For 11 crystals of three elements, the band gaps listed here were obtained from calculations with HSE06, carried out in the unnamed plane-wave code. Before these calculations, the structures were relaxed with a different method, LDA. The mean atomic mass is not a result of the calculations. It follows directly from the chemical formula.

```
crystal   structure  band gap (eV)  mean atomic mass (u)
TiSiO4        P-6m2            5.8                    23
SiGeO4        P-6m2            6.3                    27
MgMoN2     P6_3/mmc            1.6                    37
Ti3SnC4       P-43m            2.3                    39
BaTiO3          R3m            3.7                    47
BaTiO3         P4mm            3.3                    47
ReMoO6       P42_12            0.0                    47
HfTiO4        P-4m2            4.0                    48
Si2Ge3Sn       P3m1            0.5                    65
CdSn5Se6       Cmm2            0.0                    98
In4Bi3Sb      P-43m            0.0                   151
```

In general, a higher mean atomic mass is accompanied by a smaller band gap, though the relation is not strict. An exception is found in HfTiO4 and MgMoN2. The mean atomic mass of HfTiO4 is higher (48 u against 37 u), but its band gap, at 4.0 eV, is larger than that of MgMoN2, at 1.6 eV.